# Table of minimum direct gap, electron affinity and ionisation energy for single layers that contain chlorine

Listed below are 8 single layers that contain chlorine with their minimum direct gap, electron affinity and ionisation energy. All values were calculated with HSE06 in VASP 6.6.1. Structural relaxation had been carried out beforehand with PBEsol.

\begin{tabular}{lrrr}
\hline
crystal & minimum direct gap (eV) & electron affinity (eV) & ionisation energy (eV) \\
\hline
LaCl3 & 6.74 & 2.6 & 9.2 \\
AsCl3 & 4.10 & 4.0 & 7.9 \\
SbCl3 & 3.71 & 4.0 & 7.7 \\
BiCl3 & 4.38 & 4.0 & 8.4 \\
AlClO & 7.62 & 1.4 & 8.9 \\
InCl3 & 5.51 & 3.6 & 9.1 \\
LiBiCl4 & 4.15 & 4.2 & 8.1 \\
ZnCdCl4 & 5.72 & 3.0 & 8.7 \\
\hline
\end{tabular}

The electron affinity ranges from 1.4 eV for AlClO to 4.2 eV for LiBiCl4. The electron affinity and the minimum direct gap broadly run in opposite directions: the crystals with a larger electron affinity mostly have a smaller minimum direct gap. An exception is seen with LiBiCl4 and SbCl3: LiBiCl4 has the larger electron affinity (4.2 eV against 4.0 eV), yet its minimum direct gap (4.15 eV) is larger than that of SbCl3 (3.71 eV).